## Point defects in crystals that contain selenium and their calculated maximum atomic spin moment and distance to the site's neighbours

The maximum atomic spin moment and distance to the site's neighbours of the 8 point defects in crystals that contain selenium in the following table are calculated values, obtained with PBE as implemented in VASP.

\begin{tabular}{lrrrr}
\hline
crystal & crystal structure & defect & max. spin moment of an atom (μB) & mean distance to neighbours (Å) \\
\hline
GeSnSe4 & I-4 & Fe-doped, cell of 30 atoms & 2.85 & 2.3336 \\
Zn2SeS & P3m1 & Fe-doped, +3\% biaxial strain in the (0001) plane, cell of 36 atoms & 3.33 & 2.4304 \\
MgZnSeS & P3m1 & 25\% Fe & 3.34 & 2.4377 \\
FeSe & NiAs type & 12.5\% As & 2.25 & 2.5107 \\
VSe2 & – & 12.5\% As, sheet & 0.77 & 2.5203 \\
Sn2Se3S & – & Al-doped, sheet, cell of 36 atoms & 0.04 & 2.6094 \\
Sr4Se3S & R-3m & P-doped, cell of 32 atoms & 0.29 & 3.1075 \\
ZrPtSe2S2 & – & 8.33\% I, sheet & 0.22 & 3.1435 \\
\hline
\end{tabular}

Of all the crystals in the table, ZrPtSe2S2 with 8.33% I shows the largest distance to the site's neighbours (3.1435 Å) and Fe-doped GeSnSe4 the smallest (2.3336 Å). There is a general tendency for the distance to the site's neighbours to be smaller in crystals whose maximum atomic spin moment is larger. The tendency does not hold for every pair. MgZnSeS with 25% Fe has the larger maximum atomic spin moment (3.34 μB against 2.85 μB for Fe-doped GeSnSe4), yet its distance to the site's neighbours of 2.4377 Å is larger than that of Fe-doped GeSnSe4, at 2.3336 Å. Averaged over the 5 entries that contain sulfur, the distance to the site's neighbours is 2.7457 Å, compared with 2.4549 Å for the rest.